### Calculated elastic constant C12 and Poisson's ratio of crystals of three elements

We report the elastic constant C12 and Poisson's ratio of 8 crystals of three elements, calculated at the SevenNet-l3i5 level with SevenNet 0.13.0.

```json
[
  {"crystal": "Rb4MoS4", "structure": "P-43m", "C12 (GPa)": 6.4, "Poisson's ratio": 0.329},
  {"crystal": "HfTiCl6", "structure": "Fm-3m", "C12 (GPa)": 13.4, "Poisson's ratio": 0.295},
  {"crystal": "La2HC", "structure": "R-3m", "C12 (GPa)": 37.3, "Poisson's ratio": 0.291},
  {"crystal": "ZnNiSn2", "structure": "P-3m1", "C12 (GPa)": 49.8, "Poisson's ratio": 0.348},
  {"crystal": "SmB5C", "structure": "P4mm", "C12 (GPa)": 62.1, "Poisson's ratio": 0.338},
  {"crystal": "NiCu2Ir", "structure": "P4mm", "C12 (GPa)": 85.4, "Poisson's ratio": 0.331},
  {"crystal": "CoAgAs2", "structure": "P-3m1", "C12 (GPa)": 115.1, "Poisson's ratio": 0.423},
  {"crystal": "ZnSiO3", "structure": "R32", "C12 (GPa)": 197.4, "Poisson's ratio": 0.343}
]
```

- Among all entries, CoAgAs2 has the highest Poisson's ratio at 0.423, while La2HC has the lowest at 0.291.
- A higher Poisson's ratio mostly goes with a higher elastic constant C12, though not in every case.
- Compared with La2HC, Rb4MoS4 has a higher Poisson's ratio (0.329 versus 0.291) and yet a lower elastic constant C12 (6.4 GPa versus 37.3 GPa).
- An additional deviation involves ZnNiSn2 and NiCu2Ir. Despite a higher Poisson's ratio of 0.348 against 0.331 for NiCu2Ir, ZnNiSn2 has an elastic constant C12 of 49.8 GPa, which is lower than the value of 85.4 GPa for NiCu2Ir.